### A comparison of elastic constant C11, estimated Vickers hardness and elastic constant C13 across crystals of space group P6_3mc

For 9 crystals of space group P6_3mc, we collect here the elastic constant C11, estimated Vickers hardness and elastic constant C13 as obtained from PBEsol calculations carried out in VASP. Note that the mean atomic mass is determined by the composition, not by the calculations.

```
crystal   C11 (GPa)  mean atomic mass (u)  estimated Vickers hardness (GPa)  C13 (GPa)
Ga2InSb3      79.64                103.26                                 4         26
Si2GeC3      463.97                 27.47                                26         55
Ga4SbAs3     118.68                 78.18                                 6         27
SiC          496.83                 20.05                                28         57
Si2SnC3      376.09                 35.15                                20         62
SiGe         165.31                 50.36                                 9         31
SiSn         118.21                 73.40                                 6         28
SnC          265.08                 65.36                                13         55
Ga4SbP3      138.76                 61.70                                 7         32
```

Among these crystals, Si2SnC3 has the highest elastic constant C13, at 62 GPa, while Ga2InSb3 has the lowest, at 26 GPa. Crystals with a higher estimated Vickers hardness tend to have a higher elastic constant C13 as well. Not every pair follows this pattern. Although Si2GeC3 has a higher estimated Vickers hardness than Si2SnC3, 26 GPa versus 20 GPa, its elastic constant C13 of 55 GPa is lower than that of Si2SnC3, which is 62 GPa.